For 6 crystals with the rock-salt structure, the volume per atom and bulk modulus were calculated with PBE+rVV10L using VASP 6.6.1, and the results are given in the following table.

```
crystal  volume per atom (Å³)  bulk modulus (GPa)
SnSb                     29.1                  55
SnAs                     24.1                  69
SnP                      21.6                  79
SnC                      13.7                 140
ScN                      11.4                 204
TiN                       9.5                 287
```

The ranking by volume per atom and the ranking by bulk modulus were exact mirror images of each other for all crystals in the table. The bulk modulus decreased steadily along the series SnP 79 GPa, SnAs 69 GPa, SnSb 55 GPa, in which a single element was replaced by the one below it in the same group. No crystal in the table exceeded TiN in bulk modulus (287 GPa), and none fell below SnSb (55 GPa).